The following table contains calculated values of the band gaps for 15 crystals that contain indium. The calculations were performed in GPAW with TASK. The calculations were performed on structures that had been relaxed beforehand with r2SCAN. It should be kept in mind that the mean atomic mass follows from the composition and was not calculated.

```
crystal             band gap (eV)  mean atomic mass (u)
In2SbAs (Pmn2_1)              0.2                 106.6
AlIn2Sb3 (Imm2)               1.1                 103.7
InAs (zinc blende)            0.6                  94.9
In2Se3 (I4_1md)               2.7                  93.3
AlIn2As3 (Imm2)               1.5                  80.2
AlInAs2 (P3m1)                1.8                  72.9
In2S3 (I4_1md)                3.2                  65.2
InN (zinc blende)             0.2                  64.4
Al3InAs4 (P-43m)              2.4                  61.9
AlIn2P3 (Imm2)                2.5                  58.3
AlIn2N3 (Immm)                1.9                  49.8
GaInO3 (R3c)                  3.3                  46.5
Al2InP3 (I-4m2)               2.5                  43.6
InF3 (ReO3 type)              6.5                  43.0
KMg2InS4 (I-42m)              4.5                  41.3
```

The data indicate that mean atomic mass and band gap tend to move in opposite directions. A higher mean atomic mass is mostly accompanied by a smaller band gap. The tendency is not followed by In2Se3 and InN. Here In2Se3 has the higher mean atomic mass, 93.3 u compared with 64.4 u, while its band gap of 2.7 eV is larger than the value of 0.2 eV for InN. In2S3 and InN have almost equal mean atomic masses, 65.2 u and 64.4 u. Their band gaps, however, are clearly different: 3.2 eV and 0.2 eV. Separating the 5 crystals that contain arsenic from the rest gives mean band gaps of 1.3 eV and 2.8 eV, respectively. A monotonic decrease in band gap is seen down the group in the series AlIn2P3 2.5 eV, AlIn2As3 1.5 eV, AlIn2Sb3 1.1 eV.